# Table of density of states near the Fermi level and work function for films that contain tungsten

Here are 7 films that contain tungsten with their density of states near the Fermi level and work function. Every value comes from a BLYP calculation run in SIESTA. The structures themselves were not relaxed in these calculations. That step had been done earlier with PBE.

| crystal | crystal structure | film | DOS within 0.2 eV of the Fermi level (states/eV per atom) | work function (eV) |
|---|---|---|---|---|
| Al4W(110) | I4/m | 9.3 Å | 0.48 | 3.5 |
| IrWO4(100) | Cmmm | 6.6 Å | 0.54 | 5.4 |
| Zr3Ru2WSi3(010) | Amm2 | 17.8 Å | 0.54 | 3.2 |
| NbW(010) | Cmmm | 6.8 Å | 1.07 | 3.8 |
| NbWCN(11-20) | P3m1 | 7.4 Å | 0.57 | 3.7 |
| WMo4(100) | C2/m | 6.5 Å | 1.06 | 3.5 |
| WMoSi2Ge2(100) | C2/m | 12.1 Å | 0.58 | 4.0 |

No crystal in the table exceeds the density of states near the Fermi level of NbW(010), at 1.07 states/eV per atom, and none falls below that of Al4W(110), at 0.48 states/eV per atom. In this set, the density of states near the Fermi level does not follow the work function in any obvious way.